Computed net spin moments per atom in crystals that contain manganese

The values in this table were calculated, not taken from elsewhere: net spin moments per atom for 6 crystals that contain manganese, from mBEEF runs in VASP 6.6.1. The geometries came from an earlier relaxation with r2SCAN. Unlike the other columns, the mean atomic mass came from the formula alone.

```
crystal  structure  mean atomic mass (u)  net moment per atom (μB)
Mn3Pb         P4mm                    93                       0.0
MnAlCo2    Heusler                    50                       1.0
MnAlCo2   P4_2/mmc                    50                       1.1
MnAlCo2     P4/mmm                    50                       1.1
MnAlCo2      Pm-3m                    50                       1.2
SrMnO2      P4/mmm                    44                       0.0
```

There was no clear trend between the net spin moment per atom and the mean atomic mass in this set.